### Minimum optical phonon frequency, elastic constant C12 and entropy at 298 K across a set of crystals that contain copper

VASP 6.6.1 was used with PBEsol to calculate minimum optical phonon frequency, elastic constant C12 and entropy at 298 K. The calculations cover 13 crystals that contain copper. The table below gives the results.

| crystal | structure | min. optical phonon at Γ (cm⁻¹) | C12 (GPa) | entropy at 298 K (J/(K·mol of atoms)) |
|---|---|---|---|---|
| Cu3PSe4 | P-43m | 61 | 64 | 36.8 |
| AlCuSe2 | I-42d | 62 | 60 | 33.6 |
| YInCu2 | Heusler | 108 | 75 | 40.1 |
| BaCu2O2 | I4_1/amd | 39 | 39 | 32.6 |
| CuBO2 | I-42d | 107 | 181 | 16.3 |
| CuPt | WC type | 94 | 174 | 37.2 |
| Al3Cu | Cu3Au type | 114 | 62 | 31.2 |
| MgCu2 | cubic Laves | 112 | 81 | 31.5 |
| CuPtSb2 | P-3m1 | 75 | 99 | 42.0 |
| TaCu2Ir | P4/mmm | 125 | 257 | 37.3 |
| LuCuS2 | P3m1 | 87 | 57 | 32.2 |
| Cu3Pt | Cu3Au type | 144 | 174 | 33.8 |
| SrCu2Se2 | I4/mmm | 81 | 26 | 42.8 |

Knowing the minimum optical phonon frequency of a crystal in this table says little about its entropy at 298 K. YInCu2 and CuBO2 stand close together in minimum optical phonon frequency, at 108 cm⁻¹ and 107 cm⁻¹. In entropy at 298 K they are clearly apart, at 40.1 J/(K·mol of atoms) and 16.3 J/(K·mol of atoms).